The table lists the minimum direct gap, electron affinity and ionisation energy of 6 films with (110) faces. I calculated all values with HISS in the unnamed plane-wave code. Before these calculations, I relaxed the crystal structures with PBEsol.

| crystal | film | minimum direct gap (eV) | electron affinity (eV) | ionisation energy (eV) |
|---|---|---|---|---|
| MgZnTe2(110) | 11 Å, Te at the surface | 3.33 | 3.22 | 6.296 |
| Mg5Zn5Te6Se4(110) | 11 Å, Se at the surface | 2.97 | 3.36 | 6.328 |
| Mg5Zn5Te6S4(110) | 11 Å, S at the surface | 2.78 | 3.42 | 6.201 |
| Be5Sn5Sb6As4(110) | 11 Å, As at the surface | 0.92 | 4.59 | 5.160 |
| Be5Sn5Sb6P4(110) | 11 Å, P at the surface | 0.80 | 4.66 | 5.235 |
| BeSnSb2(110) | 11 Å, Sb at the surface | 0.78 | 4.61 | 5.012 |

Crystals with a larger minimum direct gap mostly have a smaller electron affinity. Be5Sn5Sb6P4(110) does not follow this: its minimum direct gap is larger than that of BeSnSb2(110) (0.80 eV against 0.78 eV), yet its electron affinity is larger (4.66 eV against 4.61 eV).